Below are 11 films that contain arsenic. The band gap, mean nearest-neighbour distance, work function and surface energy in the table come from LDA calculations run in Quantum ESPRESSO.

| crystal | crystal structure | film | band gap (eV) | mean nearest-neighbour distance (Å) | work function (eV) | surface energy (J/m²) |
|---|---|---|---|---|---|---|
| AlB3As2P2(11-20) | R3m | 5.1 Å | 0.000 | 1.991 | 5.59 | 1.397 |
| ZnSiAsP(11-20) | R3m | 5.7 Å | 0.000 | 2.247 | 5.47 | 0.881 |
| CrCoAs(100) | P4/nmm | 5.3 Å | 0.000 | 2.353 | 4.81 | 2.131 |
| PdAs2(001) | C2/c | 5.3 Å | 0.000 | 2.406 | 5.20 | 1.344 |
| WAs(110) | I4_1md | 7.1 Å | 0.000 | 2.474 | 4.74 | 1.700 |
| Al4InSbAs4(010) | Imm2 | 6.2 Å | 0.000 | 2.480 | 5.21 | 0.833 |
| YVAs4(100) | Pmn2_1 | 5.3 Å | 0.000 | 2.513 | 4.33 | 1.092 |
| TaAs(100) | I4_1md | 5.1 Å | 0.000 | 2.540 | 4.92 | 2.741 |
| SrPtAs(11-20) | P6_3/mmc | 6.3 Å | 0.000 | 2.636 | 3.93 | 1.202 |
| SbAs(11-20) | R3m | 4.0 Å | 0.000 | 2.673 | 4.63 | 0.444 |
| Sn2AsI(11-20) | R-3m | 8.5 Å | 0.000 | 2.835 | 4.49 | 0.440 |

The mean nearest-neighbour distance and the work function tend to move in opposite directions in this table. The trend breaks for Al4InSbAs4(010) and CrCoAs(100). Although Al4InSbAs4(010) has the larger mean nearest-neighbour distance of the two (2.480 Å and 2.353 Å), its work function is larger, at 5.21 eV against 4.81 eV. The mean nearest-neighbour distance ranges from 1.991 Å for AlB3As2P2(11-20) up to 2.835 Å for Sn2AsI(11-20).